# Ionisation energy, band gap and mean nearest-neighbour distance of films that contain oxygen

Each row is one of 12 films that contain oxygen. The columns give the ionisation energy, band gap and mean nearest-neighbour distance. These were calculated in the unnamed plane-wave code with PBEsol.

```
crystal	crystal structure	film	ionisation energy (eV)	band gap (eV)	mean nearest-neighbour distance (Å)
PbO2(010)	Pbcn	11.9 Å	7.316	0.23	2.125
BeO(101)	P4_2/mnm	7.0 Å	7.236	5.49	1.548
SnO2(001)	rutile	6.4 Å	6.935	0.87	1.987
NbGaO4(001)	P2/c	12.4 Å	6.876	2.65	1.896
YNbO4(100)	P2_1	5.1 Å	6.781	2.74	1.968
ScZnGaO4(11-20)	R3m	6.5 Å	6.209	2.70	1.915
HfCdO3(11-20)	R3c	5.5 Å	6.005	2.08	2.022
MgTiO3(0001)	R-3	13.9 Å	5.931	3.59	1.890
Zn2SiO4(010)	Pbam	9.4 Å	5.683	2.07	1.829
Zn2GaNO2(100)	Cmc2_1	4.8 Å	5.552	1.70	1.897
MgO(110)	rock salt	4.5 Å	4.473	1.32	2.059
Li2O(311)	antifluorite	18.0 Å	4.228	2.78	1.907
```

Crystals with a larger mean nearest-neighbour distance mostly have a smaller band gap. Compare YNbO4(100) and Zn2SiO4(010). YNbO4(100) has a larger mean nearest-neighbour distance, 1.968 Å against 1.829 Å. Yet its band gap is larger, 2.74 eV against 2.07 eV.